Calculations with GPAW at the PBE level supply the density of states near the Fermi level and formation energy of the 18 crystals that contain sulfur assembled in the table. The mean atomic mass requires no calculation, since it is fixed by the formula of each crystal.

| crystal | DOS within 0.2 eV of the Fermi level (states/eV per atom) | formation energy (eV/atom) | mean atomic mass (u) |
|---|---|---|---|
| MoGeCS (P-6m2) | 0.544 | 0.322 | 53.2 |
| Cu4As2S (P4/mmm) | 0.533 | 0.223 | 62.3 |
| SnAs2Te2S2 (I-4m2) | 0.603 | 0.118 | 84.0 |
| BePbS2 (P4/mmm) | 0.189 | −0.013 | 70.1 |
| Cu2AuAsS4 (P-42m) | 0.474 | −0.079 | 65.9 |
| CuS (rock salt) | 0.544 | −0.081 | 47.8 |
| SnBi2Se2S (Imm2) | 0.470 | −0.219 | 121.1 |
| ZnGeSeS (Pmm2) | 0.083 | −0.358 | 62.3 |
| ScTaGe2S6 (Fm-3m) | 0.316 | −0.372 | 56.4 |
| Co2NiS4 (C2/m) | 0.601 | −0.379 | 43.5 |
| MgCu3SeS3 (Pm) | 0.780 | −0.412 | 48.8 |
| MnSnS3 (R3) | 0.284 | −0.444 | 54.0 |
| Nb2BiAsS4 (P-3m1) | 0.290 | −0.762 | 74.7 |
| NbMoS3 (P2_1/m) | 0.366 | −0.937 | 57.0 |
| K2TaNbS6 (Pmm2) | 0.130 | −1.012 | 54.4 |
| ZrHfTiS6 (P3m1) | 0.343 | −1.156 | 56.7 |
| La2TiGaS6 (Fm-3m) | 0.602 | −1.308 | 58.8 |
| Sr2IrS2O2 (Imm2) | 0.499 | −1.437 | 66.2 |

The highest density of states near the Fermi level in the set belongs to MgCu3SeS3 (0.780 states/eV per atom), and the lowest to ZnGeSeS (0.083 states/eV per atom). The mean atomic masses do not follow the densities of states near the Fermi level in any recognisable way across these crystals.

Cu2AuAsS4 and SnBi2Se2S have nearly the same density of states near the Fermi level, 0.474 states/eV per atom and 0.470 states/eV per atom, but clearly different mean atomic masses, 65.9 u and 121.1 u. A mean density of states near the Fermi level of 0.583 states/eV per atom is found for the 4 crystals that contain copper, whereas the others reach an average of 0.380 states/eV per atom.